Below are 7 crystals that contain manganese. For each, the table gives minimum optical phonon frequency, maximum zone-centre phonon frequency without LO shift, shear modulus and bulk modulus, calculated with PET-OMat-S in UPET.

| crystal | min. optical phonon at Γ (cm⁻¹) | max. phonon at Γ, no LO shift (cm⁻¹) | shear modulus (GPa) | bulk modulus (GPa) |
|---|---|---|---|---|
| MnCoNi2B2 (Fmm2) | 76.2 | 517.29 | 107 | 215.4 |
| Mn2FeSiC (P4/mmm) | -85.4 | 710.63 | 88 | 219.3 |
| MnCoNi2 (Pmm2) | 113.1 | 283.54 | 83 | 153.3 |
| MnFe3 (Cmmm) | 103.6 | 307.43 | 81 | 161.2 |
| MnTeSe (P2_1/c) | -213.3 | 318.24 | 59 | 95.5 |
| MgMnTeSe (Cm) | 45.4 | 240.09 | 30 | 55.0 |
| MnZnS2 (P-3m1) | 55.0 | 271.13 | 15 | 77.5 |

Of all the crystals here, MnCoNi2B2 has the highest shear modulus. Its value is 107 GPa. The lowest shear modulus is that of MnZnS2, 15 GPa. There is a tendency here. Crystals with a higher shear modulus mostly show a higher bulk modulus too. MnCoNi2B2 goes against this. Its shear modulus is higher than that of Mn2FeSiC, 107 GPa against 88 GPa. Yet its bulk modulus is lower: 215.4 GPa against 219.3 GPa.

Look at the signs in this table. A negative frequency here stands for an imaginary one. Imaginary frequencies mean the structure is not stable in this form.